Computed values for crystals that contain nitrogen: bulk modulus, minimum optical phonon frequency and elastic constant C33

Each row of the table is one of 9 crystals that contain nitrogen. The bulk modulus, minimum optical phonon frequency and elastic constant C33 are given for each. The calculations used PET-OMat-S and were run in UPET.

| crystal | structure | bulk modulus (GPa) | min. optical phonon at Γ (cm⁻¹) | C33 (GPa) |
|---|---|---|---|---|
| HfV5N6 | P-6m2 | 308.3 | 73.2 | 651.67 |
| ZrSi5N8 | R-3m | 238.9 | 102.6 | 440.52 |
| Hf3Ti3N4 | R32 | 209.5 | 116.4 | 391.19 |
| YAlN2 | R-3m | 177.4 | 155.6 | 386.77 |
| Y3Sc2AlN6 | P3m1 | 172.8 | 74.6 | 365.74 |
| CoSnN2 | P3m1 | 113.5 | 79.3 | 214.97 |
| V3In3N8 | P-6 | 105.5 | -151.6 | 216.05 |
| EuGeN2 | P3m1 | 83.5 | 93.8 | 151.23 |
| InBSbN | P3m1 | 80.7 | 67.9 | 183.05 |

There is a trend here. As the elastic constant C33 goes up, the bulk modulus tends to go up too. Expect some exceptions. Not every pair follows the trend. For V3In3N8 the elastic constant C33 is 216.05 GPa and the bulk modulus is 105.5 GPa. For CoSnN2 they are 214.97 GPa and 113.5 GPa. So V3In3N8 has the higher elastic constant C33, but its bulk modulus is lower. Start with the extremes. HfV5N6 has the highest bulk modulus in the table, at 308.3 GPa. InBSbN has the lowest, at 80.7 GPa. If a phonon frequency here is negative, treat it as imaginary. Imaginary frequencies show that the structure cannot stay stable in the form given.